## Computed defect formation energy, outward shift of the neighbours and maximum shift of a host atom for tungsten vacancies in crystals that contain sulfur

Here are the defect formation energy, outward shift of the neighbours and maximum shift of a host atom of 18 tungsten vacancies in crystals that contain sulfur, as obtained from PBE+D3(BJ) calculations with VASP.

```
crystal,crystal structure,defect,defect formation energy (eV),mean outward shift of neighbours (Å),max. shift of a host atom (Å)
TaWTeS3,P3m1,"W vacancy, cell of 23 atoms",3.27,-0.112,0.2
NbWTe2S2,P-6m2,"W vacancy, cell of 23 atoms",2.08,-0.102,0.1
W4Se7S,P3m1,"W vacancy (site 2 of 4), cell of 35 atoms",4.87,-0.061,0.1
W3MoSe7S,P3m1,"W vacancy (site 2 of 3), cell of 35 atoms",4.87,-0.061,0.1
WMoSe3S,P3m1,"W vacancy, −2% biaxial strain in the (0001) plane, cell of 23 atoms",5.32,-0.041,0.1
WMoTeS3,P3m1,"W vacancy, cell of 23 atoms",3.31,-0.039,0.3
WSeS,Cm,"W vacancy (next to 1 S and 5 Se), cell of 23 atoms",4.75,-0.026,0.5
W2SeS3,Pmn2_1,"W vacancy (next to 3 S and 3 Se), cell of 23 atoms",5.24,-0.016,0.5
W2Se3S,P3m1,"W vacancy (next to 3 S and 3 Se), cell of 23 atoms",5.33,-0.016,0.1
W4Se3S5,Cm,"W vacancy (site 1 of 4), cell of 23 atoms",5.22,-0.011,0.4
W2Mo2SeS7,Cm,"W vacancy (next to 4 S and 2 Se), cell of 23 atoms",5.61,-0.010,0.5
W3MoSe6S2,Pm,"W vacancy (site 1 of 3), cell of 23 atoms",4.98,-0.004,0.5
WMoS4,P-6m2,"W vacancy, cell of 23 atoms",6.43,0.000,0.1
W3MoSe4S4,Pmm2,"W vacancy (site 1 of 3), cell of 23 atoms",6.30,0.023,0.1
WMoSe2S2,P-6m2,"W vacancy, cell of 23 atoms",6.30,0.023,0.1
TiWTe2S2,P-6m2,"W vacancy, cell of 23 atoms",5.75,0.035,0.1
TaW3Se4S4,P3m1,"W vacancy (next to 6 S), cell of 35 atoms",5.58,0.039,0.3
ZrWSeS3,P3m1,"W vacancy, cell of 23 atoms",4.96,0.046,0.1
```

Of all entries, the W vacancy in ZrWSeS3 has the largest outward shift of the neighbours (0.046 Å), while the outward shift of the neighbours of the W vacancy in TaWTeS3 is smallest (-0.112 Å). There is a tendency for the outward shift of the neighbours to be larger where the defect formation energy is higher. The trend breaks for the W vacancy in W2Mo2SeS7 and the W vacancy in ZrWSeS3. Although the W vacancy in W2Mo2SeS7 has the higher defect formation energy of the two (5.61 eV and 4.96 eV), its outward shift of the neighbours is smaller, at -0.010 Å against 0.046 Å. Compare the W vacancy in W4Se7S and the W vacancy in ZrWSeS3: almost equal in defect formation energy (4.87 eV vs. 4.96 eV), yet the outward shift of the neighbours differs clearly (-0.061 Å vs. 0.046 Å). Defects are taken as neutral, and atoms removed or added are exchanged with the pure elements.